Calculated electron affinity, ionisation energy and band gap of films that contain oxygen

Using CP2K, the electron affinity, ionisation energy and band gap of 8 films that contain oxygen were calculated with PBE. The results are set out in the table below. All structures had first been relaxed with PBEsol, and the calculations were then done on them.

| crystal | crystal structure | film | electron affinity (eV) | ionisation energy (eV) | band gap (eV) |
|---|---|---|---|---|---|
| Ga2O3(0001) | R-3c | 9.0 Å | 4.14 | 7.02 | 2.89 |
| HfSiO4(110) | F-43m | 8.7 Å | 5.04 | 5.83 | 0.78 |
| Zr5Se2O8(101) | – | 15 Å, Se at the surface | 4.61 | 5.96 | 1.34 |
| MgZnO2(010) | C2/m | 7.5 Å | 4.01 | 4.80 | 0.79 |
| Ta2O5(110) | Cmmm | 3.7 Å | 3.88 | 6.76 | 2.88 |
| ScAlMgO4(11-20) | R3m | 8.1 Å | 1.88 | 5.59 | 3.71 |
| TiO2(001) | P2_1/c | 9.9 Å | 4.98 | 7.74 | 2.76 |
| Sc2O3(0001) | P-3m1 | 5.5 Å | 3.17 | 7.15 | 3.98 |

There is a tendency for band gap and electron affinity to run in opposite directions: a larger band gap generally comes with a smaller electron affinity. Compare TiO2(001) with MgZnO2(010). The band gap of TiO2(001) is 2.76 eV, that of MgZnO2(010) 0.79 eV, and yet the electron affinity of TiO2(001) (4.98 eV) is larger than that of MgZnO2(010) (4.01 eV). No crystal in the table exceeds HfSiO4(110) in electron affinity, which reaches 5.04 eV there, and none falls below ScAlMgO4(11-20), at 1.88 eV.